Computed band gaps for crystals of four elements

I ran PW91 calculations in ABINIT for 11 crystals of four elements, and the table below gives the band gaps that came out of them. The geometries come from an earlier relaxation with PBE, not from these calculations. I included the mean atomic mass, though it comes from the formula alone and not from the calculations.

| crystal | structure | band gap (eV) | mean atomic mass (u) |
|---|---|---|---|
| YScSi2O7 | C2 | 4.63 | 27 |
| Y2ScNbO7 | Cm | 4.19 | 39 |
| ScGa2BiO6 | R3 | 2.71 | 49 |
| BaNbAsO6 | P312 | 2.03 | 45 |
| NaBiTeSe | P3m1 | 1.18 | 110 |
| AlGaIn2P4 | P-42m | 1.12 | 56 |
| InHgAsS3 | Cc | 0.86 | 81 |
| ZnCdHgS3 | P3m1 | 0.44 | 79 |
| SiGeSn3C3 | R3m | 0.00 | 62 |
| ZnCdHgSe3 | P3m1 | 0.00 | 103 |
| ZnCdHgTe3 | P3m1 | 0.00 | 127 |

If you separate out the 3 crystals that contain scandium, their mean band gap is 3.84 eV, against 0.70 eV for the remaining ones. The band gap tends to move opposite to the mean atomic mass, in the sense that crystals whose mean atomic mass is higher mostly have a smaller band gap. An example that does not follow the pattern is NaBiTeSe, whose mean atomic mass of 110 u exceeds the 62 u of SiGeSn3C3, while the band gap of NaBiTeSe (1.18 eV) is larger than that of SiGeSn3C3 (0.00 eV).